**Point defects in crystals that contain molybdenum and their maximum shift of a host atom, outward shift of the neighbours and defect formation energy**

This section treats 10 point defects in crystals that contain molybdenum. The table gives their maximum shift of a host atom, outward shift of the neighbours and defect formation energy, each computed with PET-OMat-S in UPET 0.3.1.

| crystal | crystal structure | defect | max. shift of a host atom (Å) | mean outward shift of neighbours (Å) | defect formation energy (eV) |
|---|---|---|---|---|---|
| W2MoSi6 | Fmmm | Mo-on-Si antisite (next to 1 Mo, 5 Si and 4 W), cell of 27 atoms | 0.05 | 0.019 | 2.6 |
| NbMoN2 | P-6m2 | N vacancy, cell of 35 atoms | 0.06 | -0.003 | 1.8 |
| MoP | WC type | Mo vacancy, cell of 35 atoms | 0.06 | -0.055 | 1.1 |
| VMoB4 | Pmmm | V-on-Mo antisite, cell of 24 atoms | 0.03 | -0.028 | -1.3 |
| TaWMo2P4 | Amm2 | W-on-Mo antisite (site 1 of 2), cell of 24 atoms | 0.00 | 0.002 | 0.5 |
| NiMoP2 | P6_3/mmc | Mo-on-P antisite, cell of 32 atoms | 0.27 | 0.153 | 3.3 |
| WMo2Se6 | – | Mo-on-Se antisite (next to 2 Mo and 1 W), sheet, cell of 27 atoms | 0.07 | 0.008 | 4.9 |
| WMoSi2 | P-6m2 | Si-on-W antisite, cell of 36 atoms | 0.33 | 0.020 | 2.2 |
| VMoN2 | P-3m1 | Mo vacancy, cell of 35 atoms | 0.13 | 0.009 | 1.5 |
| MoB2 | P6_3/mmc | B vacancy (site 3 of 3), cell of 47 atoms | 0.08 | -0.078 | 0.9 |

A larger outward shift of the neighbours tends to go with a higher defect formation energy in this table. Compare the Si-on-W antisite in WMoSi2 with the Mo-on-Se antisite in WMo2Se6. The outward shift of the neighbours of the Si-on-W antisite in WMoSi2 is larger (0.020 Å against 0.008 Å), while its defect formation energy is lower (2.2 eV against 4.9 eV). The tendency fails again for the V-on-Mo antisite in VMoB4 and the B vacancy in MoB2. The V-on-Mo antisite in VMoB4 has the larger outward shift of the neighbours, -0.028 Å against -0.078 Å, while its defect formation energy of -1.3 eV remains lower than the 0.9 eV we find for the B vacancy in MoB2. The Mo-on-P antisite in NiMoP2 shows the largest outward shift of the neighbours in the table (0.153 Å), while the B vacancy in MoB2 shows the smallest (-0.078 Å).